**Crystals that contain oxygen: effective hole mass, maximum zone-centre phonon frequency without LO shift and refractive index**

The table below gives calculated effective hole mass, maximum zone-centre phonon frequency without LO shift and refractive index for 10 crystals that contain oxygen, obtained with r2SCAN+D3(BJ)-ATM as implemented in the unnamed plane-wave code.

| crystal | structure | hole mass (mₑ) | max. phonon at Γ, no LO shift (cm⁻¹) | long-wavelength refractive index |
|---|---|---|---|---|
| ThO2 | fluorite | 1.2 | 453.69 | 2.12 |
| CaInAsO | P6_3mc | 0.3 | 569.44 | 2.65 |
| CaGaAsO | P6_3mc | 0.2 | 646.52 | 2.62 |
| CaAlAsO | P6_3mc | 0.3 | 801.88 | 2.41 |
| HfZn2SiO6 | R3 | 3.0 | 814.49 | 2.03 |
| YV2InO8 | I-4 | 2.4 | 840.71 | 2.23 |
| LuYV2O8 | I-4 | 2.1 | 848.88 | 2.18 |
| YV2GaO8 | I-4 | 1.8 | 858.46 | 2.32 |
| YV2AlO8 | I-4 | 1.7 | 862.09 | 2.25 |
| La2Si2O7 | P2_1/m | 1.8 | 1030.71 | 1.78 |

In most cases, the entries with a larger effective hole mass are those with a lower refractive index. YV2InO8 and La2Si2O7 go against this tendency. The effective hole mass of YV2InO8 is larger (2.4 mₑ compared with 1.8 mₑ), but its refractive index, at 2.23, is higher than the 1.78 of La2Si2O7. The same holds for YV2GaO8 compared with ThO2: although the effective hole mass of YV2GaO8 (1.8 mₑ) is larger than that of ThO2 (1.2 mₑ), the refractive index of YV2GaO8 is higher, at 2.32 against 2.12. At 2.65, the refractive index of CaInAsO is the highest in the table, whereas that of La2Si2O7, at 1.78, is the lowest.